**Outward shift of the neighbours and maximum shift of a host atom in oxygen vacancies**

For 7 oxygen vacancies, we calculated the outward shift of the neighbours and maximum shift of a host atom with SevenNet-l3i5, using SevenNet 0.13.0. The results are collected in the table that follows.

```
crystal   crystal structure                                     defect  mean outward shift of neighbours (Å)  max. shift of a host atom (Å)
CaMgO2                 R-3m                O vacancy, cell of 27 atoms                                 0.029                          0.032
K2TaNbO6                 Cm  O vacancy (site 4 of 4), cell of 29 atoms                                 0.076                          0.148
PbO                       –         O vacancy, sheet, cell of 35 atoms                                 0.119                          0.285
TeO2               P4_12_12                O vacancy, cell of 23 atoms                                -0.075                          0.287
CdO             zinc blende                O vacancy, cell of 31 atoms                                -0.298                          0.298
WMoO6                  P4mm  O vacancy (next to 1 W), cell of 31 atoms                                 0.350                          0.350
Ge3PbO8                Immm  O vacancy (site 1 of 3), cell of 23 atoms                                -0.018                          0.909
```

In this table, the outward shift of the neighbours and the maximum shift of a host atom show no clear relation to each other. The outward shift of the neighbours ranges from -0.298 Å for the O vacancy in CdO up to 0.350 Å for the O vacancy in WMoO6.